## Change in volume per atom, density of states near the Fermi level and distance to the site's neighbours of point defects in crystals that contain arsenic

Calculations with WC in SIESTA 5.4.2 provide the change in volume per atom, density of states near the Fermi level and distance to the site's neighbours of 7 point defects in crystals that contain arsenic, which are given in the table below.

| crystal | crystal structure | defect | change in volume (%) | DOS within 0.4 eV of the Fermi level (states/eV per atom) | mean distance to neighbours (Å) |
|---|---|---|---|---|---|
| GaIn3AsN3 | Pm | 16.7% Cd | -1.4 | 0.098 | 2.218 |
| Ba2Pd4BiAs3 | I4mm | 12.5% Cu | -0.4 | 0.421 | 2.584 |
| CaFe2As2 | I4/mmm | 25% Ru | 3.3 | 0.616 | 2.390 |
| Li2AlAuAs2 | R3m | 12.5% Cd | 3.4 | 0.157 | 3.014 |
| Rh2As | antifluorite | 25% Sb | 4.3 | 0.438 | 2.585 |
| BaPd2As2 | P4/mmm | 25% Sb | 4.7 | 0.476 | 2.757 |
| SrPd2As2 | P4/mmm | 25% In | 6.2 | 0.378 | 2.766 |

A tendency can be seen in the table: a larger change in volume per atom mostly comes with a larger distance to the site's neighbours. Compare BaPd2As2 with 25% Sb with Li2AlAuAs2 with 12.5% Cd. The change in volume per atom is larger for BaPd2As2 with 25% Sb (4.7 %, against 3.4 %), while the distance to the site's neighbours of BaPd2As2 with 25% Sb is smaller (2.757 Å, against 3.014 Å). The distance to the site's neighbours ranges from 2.218 Å for GaIn3AsN3 with 16.7% Cd to 3.014 Å for Li2AlAuAs2 with 12.5% Cd.